**Calculated minimum optical phonon frequency and volume per atom for crystals of three elements**

Here, 9 crystals of three elements are listed with their minimum optical phonon frequency and volume per atom. Each value was computed with MACE-MPA-0 in MACE 0.3.16.

| crystal | structure | min. optical phonon at Γ (cm⁻¹) | volume per atom (Å³) |
|---|---|---|---|
| In6CS | P-6m2 | -159.3 | 27.45 |
| Ta3SiGe4 | P-43m | -66.5 | 23.57 |
| In8NiAu | C222 | 38.6 | 24.37 |
| CuAu2Pt3 | C2/m | 57.3 | 15.77 |
| Co3Cu2Ru | P3m1 | 63.3 | 11.86 |
| CoCuPt2 | Pmmm | 81.9 | 13.70 |
| ZnNiS4 | P2_1/c | 86.1 | 16.42 |
| Cu2AgRu | I-4m2 | 132.2 | 14.06 |
| HfTiB4 | P6/mmm | 201.9 | 9.34 |

Among these crystals, the volume per atom is largest for In6CS, with 27.45 Å³. It is smallest for HfTiB4, with 9.34 Å³. The minimum optical phonon frequency and the volume per atom seem to move in opposite directions. There may be exceptions to this. One exception can be seen when ZnNiS4 is compared with Co3Cu2Ru. ZnNiS4 has the higher minimum optical phonon frequency, 86.1 cm⁻¹ against 63.3 cm⁻¹. But its volume per atom is larger, 16.42 Å³ against 11.86 Å³. The phonon frequencies are collected in the table. A frequency below zero in the table is really an imaginary frequency. It tells us that this form of the structure is not stable.